Calculated Poisson's ratio, minimum optical phonon frequency and elastic constant C13 in crystals of four elements

The table lists Poisson's ratio, minimum optical phonon frequency and elastic constant C13 for 8 crystals of four elements. All values were calculated with PET-OMAD-S in UPET.

| crystal | structure | Poisson's ratio | min. optical phonon at Γ (cm⁻¹) | C13 (GPa) |
|---|---|---|---|---|
| Ti2TaC2N | P-3m1 | 0.235 | 159 | 171.2 |
| ZrNb2Mo3N6 | P3m1 | 0.258 | 85 | 191.6 |
| Al6GaBP8 | P-42m | 0.265 | 97 | 64.5 |
| HfTi2NbN4 | P-6m2 | 0.267 | 93 | 137.9 |
| LiAlPI | R3m | 0.314 | 68 | 4.6 |
| Cd2SnPb2S5 | R3m | 0.321 | 39 | 51.2 |
| AgSbTeSe | R3m | 0.349 | 75 | 50.8 |
| Li6InAuS4 | R-3 | 0.407 | -47 | 16.2 |

A higher Poisson's ratio mostly goes with a lower elastic constant C13. This is a tendency, not a strict rule. Compare AgSbTeSe with LiAlPI. The Poisson's ratio of AgSbTeSe is higher: 0.349 against 0.314. The elastic constant C13 of AgSbTeSe is higher: 50.8 GPa against 4.6 GPa. The table gives imaginary phonon frequencies with a negative sign. Any such entry indicates that this form of the structure is unstable. Some crystals in this set exist only on paper. Calculations of this kind cannot tell which ones can be made.